### Table of substitution energy and change in volume per atom for sulfur-doped crystals

Calculations with HSE06 in the unnamed plane-wave code gave substitution energy and change in volume per atom for 13 sulfur-doped crystals, as tabulated below.

```json
[
  {"crystal": "HfB2", "crystal structure": "P6/mmm", "defect": "S-doped, cell of 54 atoms", "substitution energy (eV)": 5.6, "change in volume (%)": 1.1},
  {"crystal": "Ca2Ta2O7", "crystal structure": "Fd-3m", "defect": "S-doped, cell of 44 atoms", "substitution energy (eV)": 4.6, "change in volume (%)": 2.7},
  {"crystal": "KNbO3", "crystal structure": "P4mm", "defect": "S-doped, cell of 40 atoms", "substitution energy (eV)": 4.1, "change in volume (%)": 4.2},
  {"crystal": "Ti2O", "crystal structure": "CdI2 type", "defect": "S-doped, cell of 27 atoms", "substitution energy (eV)": 3.9, "change in volume (%)": 3.7},
  {"crystal": "CaMoO4", "crystal structure": "I4_1/a", "defect": "S-doped, cell of 24 atoms", "substitution energy (eV)": 3.5, "change in volume (%)": 6.4},
  {"crystal": "Ba2LaNbO6", "crystal structure": "C2/m", "defect": "S-doped, cell of 40 atoms", "substitution energy (eV)": 2.8, "change in volume (%)": 2.9},
  {"crystal": "Sr2Cu3O5", "crystal structure": "Cmmm", "defect": "S-doped, cell of 40 atoms", "substitution energy (eV)": 1.9, "change in volume (%)": 2.0},
  {"crystal": "Ti8C5", "crystal structure": "R-3m", "defect": "S-doped, cell of 26 atoms", "substitution energy (eV)": 0.3, "change in volume (%)": 2.7},
  {"crystal": "Ti2AlC", "crystal structure": "P6_3/mmc", "defect": "S-doped, cell of 32 atoms", "substitution energy (eV)": 0.3, "change in volume (%)": 2.0},
  {"crystal": "CdSe", "crystal structure": "rock salt", "defect": "S-doped, cell of 54 atoms", "substitution energy (eV)": 0.0, "change in volume (%)": -0.4},
  {"crystal": "InSb", "crystal structure": "Cmcm", "defect": "S-doped, cell of 24 atoms", "substitution energy (eV)": -0.7, "change in volume (%)": -0.6},
  {"crystal": "BeTe", "crystal structure": "zinc blende", "defect": "S-doped, cell of 54 atoms", "substitution energy (eV)": -0.7, "change in volume (%)": -1.5},
  {"crystal": "InAs", "crystal structure": "rock salt", "defect": "S-doped, cell of 32 atoms", "substitution energy (eV)": -1.3, "change in volume (%)": -0.4}
]
```

Change in volume per atom is largest for S-doped CaMoO4 (6.4 %) and smallest for S-doped BeTe (-1.5 %). Substitution energy and change in volume per atom tend to rise together: where substitution energy is higher, change in volume per atom is usually larger. An exception: S-doped HfB2 has a substitution energy of 5.6 eV against 2.8 eV for S-doped Ba2LaNbO6, so the higher value, but a change in volume per atom of 1.1 % against 2.9 %, which is smaller. Mean change in volume per atom is 3.7 % for the 6 crystals that contain oxygen and 0.4 % for the rest.